For 12 point defects in crystals that contain selenium, we worked out the defect formation energy and outward shift of the neighbours. The method was r2SCAN+D3(BJ), and the program was VASP. The table shows the values.

```
crystal    crystal structure                                              defect  defect formation energy (eV)  mean outward shift of neighbours (Å)
Pt2SnSe6               P-3m1                 Sn-on-Pt antisite, cell of 36 atoms                        -0.047                                  0.16
ZrPtSe2S2               P3m1   Se-on-S antisite (next to 3 Zr), cell of 24 atoms                         0.471                                  0.03
HfSeS                 P2_1/m                  Se-on-S antisite, cell of 24 atoms                         0.502                                  0.02
TaSe2               P6_3/mmc          Ta vacancy (site 1 of 2), cell of 35 atoms                         1.142                                 -0.08
PtSnSe2S2               P3m1  Sn-on-Se antisite (next to 3 Pt), cell of 24 atoms                         1.155                                 -0.02
GeSnSe4                P-3m1         Se vacancy (next to 3 Sn), cell of 23 atoms                         1.577                                  0.01
GaInSe2                 P3m1          Ga vacancy (site 2 of 2), cell of 31 atoms                         2.461                                 -0.53
WSeS                   P-6m2           S vacancy (site 2 of 2), cell of 47 atoms                         3.825                                 -0.04
Pt3Se4S2                P3m1          Pt vacancy (site 3 of 3), cell of 35 atoms                         4.104                                  0.07
W2Se3S                  P3m1          W vacancy (next to 6 Se), cell of 23 atoms                         5.056                                 -0.02
W2SeS3                   R3m  W vacancy (next to 3 S and 3 Se), cell of 23 atoms                         5.579                                 -0.02
Mo2Se3S                 P3m1  Se-on-Mo antisite (next to 6 Se), cell of 24 atoms                         5.706                                  0.09
```

The outward shift of the neighbours does not tell us much about the defect formation energy in this table. There is no clear pattern. The largest outward shift of the neighbours belongs to the Sn-on-Pt antisite in Pt2SnSe6, with 0.16 Å. The smallest outward shift of the neighbours belongs to the Ga vacancy in GaInSe2, with -0.53 Å. The defect energies are for neutral defects. Atoms are exchanged with the pure elements.